# Table of density, volume per atom and band gap for crystals that contain selenium

The values of density, volume per atom and band gap in this table are calculated, not measured. They come from PBEsol runs in VASP for 7 crystals that contain selenium.

| crystal | structure | density (g/cm³) | volume per atom (Å³) | band gap (eV) |
|---|---|---|---|---|
| SnSb2Te2Se2 | R-3m | 6.635 | 27.723 | 0.000 |
| Zn2Cu4GeSnSe8 | Amm2 | 5.672 | 22.103 | 0.000 |
| Al2Ag2Se3S | C2 | 4.846 | 23.071 | 1.293 |
| Cd3HgSe2S2 | Pmm2 | 5.918 | 26.652 | 0.237 |
| Mg5TeSe2S2 | I4mm | 3.837 | 20.393 | 1.257 |
| Hg4TeSe2S | Pm | 7.894 | 29.450 | 0.000 |
| MgSc2Se4 | spinel | 4.181 | 24.403 | 0.994 |

In this table, the band gap tends to be smaller where the density is higher. Al2Ag2Se3S and Mg5TeSe2S2 do not fit the tendency. The density is 4.846 g/cm³ for Al2Ag2Se3S and 3.837 g/cm³ for Mg5TeSe2S2. The band gap is 1.293 eV for Al2Ag2Se3S and 1.257 eV for Mg5TeSe2S2, so the band gap of Al2Ag2Se3S is larger.

Whether each of these crystals can be made is not shown by the calculations. Some are known only in theory.